Outward shift of the neighbours, maximum shift of a host atom and density of states near the Fermi level for a set of point defects in crystals that contain tantalum

What follows is a table of 8 point defects in crystals that contain tantalum with their outward shift of the neighbours, maximum shift of a host atom and density of states near the Fermi level, each value calculated with r2SCAN+D3(BJ) in the unnamed plane-wave code.

| crystal | crystal structure | defect | mean outward shift of neighbours (Å) | max. shift of a host atom (Å) | DOS within 0.4 eV of the Fermi level (states/eV per atom) |
|---|---|---|---|---|---|
| Ta3NbSeS7 | P3m1 | S vacancy (site 6 of 7), cell of 35 atoms | 0.25 | 0.630 | 0.6 |
| ZrTa5C6 | P-3m1 | Ta vacancy (site 1 of 3), cell of 47 atoms | 0.06 | 0.092 | 0.2 |
| TaNb3VN5 | P3m1 | Nb vacancy (site 3 of 3), cell of 39 atoms | 0.06 | 0.161 | 0.2 |
| TaSn2Se4S2 | P3m1 | Se vacancy (site 2 of 4), cell of 35 atoms | -0.02 | 0.659 | 0.2 |
| TiTaAl2 | P4/mmm | Al vacancy, cell of 31 atoms | -0.02 | 0.052 | 0.6 |
| Ta2Sn3Se10 | C2/m | Se-on-Sn antisite (site 2 of 2), cell of 30 atoms | -0.03 | 0.054 | 0.2 |
| HfTaTeSe3 | Pm | Hf vacancy (next to 3 Se and 3 Te), cell of 23 atoms | -0.05 | 0.334 | 0.4 |
| Zr2TaGe2 | P4/mbm | Zr vacancy, cell of 39 atoms | -0.10 | 0.208 | 0.5 |

The largest outward shift of the neighbours belongs to the S vacancy in Ta3NbSeS7 and the smallest outward shift of the neighbours belongs to the Zr vacancy in Zr2TaGe2, with values of 0.25 Å and -0.10 Å. As far as this table goes, the outward shift of the neighbours shows no clear dependence on the maximum shift of a host atom.